For 11 crystals of space group C2/m, the table gives the density, minimum direct gap and volume per atom calculated with PBEsol in SIESTA 5.4.2.

| crystal | density (g/cm³) | minimum direct gap (eV) | volume per atom (Å³) |
|---|---|---|---|
| LaInAu2O4 | 8.67 | 1.279 | 17.0 |
| HfCdO3 | 8.34 | 2.850 | 13.5 |
| LaScAu2O4 | 8.20 | 2.349 | 16.2 |
| ZnSn2O3 | 5.93 | 1.694 | 16.4 |
| Zr3Si2O10 | 4.74 | 2.971 | 11.4 |
| Sc2O3 | 4.18 | 3.769 | 10.9 |
| K4NiPdAs4 | 3.97 | 0.182 | 26.0 |
| TiO2 | 3.72 | 2.951 | 11.9 |
| Y2C3N6 | 3.59 | 2.438 | 12.5 |
| Sr2SiCN4 | 3.20 | 1.649 | 17.6 |
| NaN3 | 1.86 | 4.112 | 14.5 |

Volume per atom ranges from 10.9 Å³ for Sc2O3 to 26.0 Å³ for K4NiPdAs4. In most cases, the crystals whose volume per atom is larger have a smaller minimum direct gap.

One exception is NaN3: its volume per atom is larger than that of TiO2 (14.5 Å³ against 11.9 Å³), yet its minimum direct gap is larger (4.112 eV against 2.951 eV). Averaged over the 7 crystals that contain oxygen, the volume per atom is 13.9 Å³. For the rest it is 17.6 Å³.